**Calculated mean nearest-neighbour distance and density for crystals that contain molybdenum**

This table collects calculated mean nearest-neighbour distance and density for 10 crystals that contain molybdenum. The method throughout is PBE, and the program is SIESTA 5.4.2.

| crystal | mean nearest-neighbour distance (Å) | density (g/cm³) |
|---|---|---|
| CrMoC (I-4m2) | 1.987 | 7.85 |
| TiMoN (Imma) | 2.054 | 7.17 |
| ZrIr2MoSi2 (Pmc2_1) | 2.499 | 11.34 |
| Ti3Mo3Si4 (Amm2) | 2.512 | 6.10 |
| AlAgPt2Mo12 (P2/m) | 2.552 | 11.03 |
| Ti3Ga4Mo3 (Amm2) | 2.553 | 7.42 |
| Ti3Al4Mo3 (Amm2) | 2.563 | 5.59 |
| TaNbMoSi6 (P222_1) | 2.570 | 6.92 |
| MoGe3 (Pm-3n) | 2.628 | 7.83 |
| CuIrWMo (Pmm2) | 2.709 | 15.25 |

- No clear connection between the mean nearest-neighbour distance and the density can be seen in these data.
- Of the crystals listed, CuIrWMo has the largest mean nearest-neighbour distance, at 2.709 Å, and CrMoC has the smallest mean nearest-neighbour distance, at 1.987 Å.
- Although the mean nearest-neighbour distance of AlAgPt2Mo12 (2.552 Å) is close to that of Ti3Al4Mo3 (2.563 Å), their densities are well apart, at 11.03 g/cm³ and 5.59 g/cm³.